The table gives calculated values for 7 crystals of space group P4/mmm that contain oxygen. It shows the bulk modulus, Poisson's ratio and shear modulus. We used PBE in the unnamed code for all of them.

```json
[
  {"crystal": "LaZr2CuO6", "bulk modulus (GPa)": 160, "Poisson's ratio": 0.3675, "shear modulus (GPa)": 46.38},
  {"crystal": "Hf3NbO8", "bulk modulus (GPa)": 249, "Poisson's ratio": 0.3160, "shear modulus (GPa)": 104.63},
  {"crystal": "MgHfAl2O6", "bulk modulus (GPa)": 199, "Poisson's ratio": 0.2594, "shear modulus (GPa)": 114.35},
  {"crystal": "BaHfAl2O6", "bulk modulus (GPa)": 185, "Poisson's ratio": 0.2376, "shear modulus (GPa)": 117.94},
  {"crystal": "K2TaVO6", "bulk modulus (GPa)": 178, "Poisson's ratio": 0.2238, "shear modulus (GPa)": 120.21},
  {"crystal": "SrHfAl2O6", "bulk modulus (GPa)": 192, "Poisson's ratio": 0.2238, "shear modulus (GPa)": 130.26},
  {"crystal": "CaHfAl2O6", "bulk modulus (GPa)": 197, "Poisson's ratio": 0.2270, "shear modulus (GPa)": 131.28}
]
```

- In most cases, a higher shear modulus goes with a lower Poisson's ratio. There may be exceptions.
- The trend does not hold for CaHfAl2O6 and K2TaVO6. CaHfAl2O6 has a shear modulus of 131.28 GPa and K2TaVO6 one of 120.21 GPa. Still, the Poisson's ratio of CaHfAl2O6 is higher: 0.2270 against 0.2238.
- In the series MgHfAl2O6 0.2594, CaHfAl2O6 0.2270, SrHfAl2O6 0.2238, BaHfAl2O6 0.2376, one element moves down its group. The Poisson's ratio does not change in one direction only.
- Taking only the 4 crystals that contain aluminium, the mean Poisson's ratio is 0.2369. Taking all the others, it is 0.3024.

Not all of these crystals may be possible to make. Calculations like these cannot tell. Some exist only on paper.